Calculations with PET-MAD-S 1.6, performed in UPET 0.3.1, provide the outward shift of the neighbours, maximum shift of a host atom and defect formation energy of the 14 point defects in crystals that contain hafnium gathered in the following table.

```
crystal     crystal structure                                                                      defect  mean outward shift of neighbours (Å)  max. shift of a host atom (Å)  defect formation energy (eV)
HfTeS                       –                                         Hf vacancy, sheet, cell of 35 atoms                                  0.35                           0.35                          5.39
ZrHfPtS6                    –                                   S-on-Pt antisite, sheet, cell of 36 atoms                                  0.11                           0.28                          2.23
Zr2HfN3                 P-3m1                                                Hf vacancy, cell of 23 atoms                                  0.11                           0.11                          2.54
ZrHfN2                  P-6m2                                                Zr vacancy, cell of 35 atoms                                  0.10                           0.11                          3.95
HfBe2                  P6/mmm                                                Be vacancy, cell of 35 atoms                                  0.08                           0.20                          1.34
ZrHf2NbN4                Cmmm                                                Nb vacancy, cell of 31 atoms                                  0.04                           0.08                          0.46
Zr4Hf2CN5                P3m1                                   N vacancy (site 5 of 5), cell of 35 atoms                                  0.04                           0.04                          2.92
HfTa3C4                  R-3m  Hf-on-Ta antisite, +3% biaxial strain in the (111) plane, cell of 32 atoms                                  0.03                           0.03                         -1.02
Hf3Nb2C5                 R-3m                                         Hf-on-Nb antisite, cell of 30 atoms                                  0.03                           0.03                         -0.84
HfGa2Ag                P4/mmm                                         Hf-on-Ga antisite, cell of 32 atoms                                  0.03                           0.12                          0.90
Hf2TiCN2                 Imm2                                         Hf-on-Ti antisite, cell of 30 atoms                                  0.03                           0.03                          0.01
ZrHfTi2W8                P3m1           Zr-on-Ti antisite (next to 1 Hf, 3 Ti and 12 W), cell of 36 atoms                                  0.02                           0.03                         -0.32
HfTaC2                   R-3m                                         Ta-on-Hf antisite, cell of 32 atoms                                 -0.04                           0.05                          0.78
HfTiNb2Si4                R3m                                                Hf vacancy, cell of 31 atoms                                 -0.30                           0.33                          3.19
```

On the whole, the defect formation energy is higher where the maximum shift of a host atom is larger, although the trend is not strict. Not every pair follows this pattern. Although the Hf-on-Ga antisite in HfGa2Ag has a larger maximum shift of a host atom than the N vacancy in Zr4Hf2CN5, 0.12 Å versus 0.04 Å, its defect formation energy of 0.90 eV is lower than that of the N vacancy in Zr4Hf2CN5, which is 2.92 eV. A second exception concerns the S-on-Pt antisite in ZrHfPtS6 and the Zr vacancy in ZrHfN2. Although the S-on-Pt antisite in ZrHfPtS6 has the larger maximum shift of a host atom (0.28 Å against 0.11 Å), its defect formation energy is lower than that of the Zr vacancy in ZrHfN2 (2.23 eV against 3.95 eV).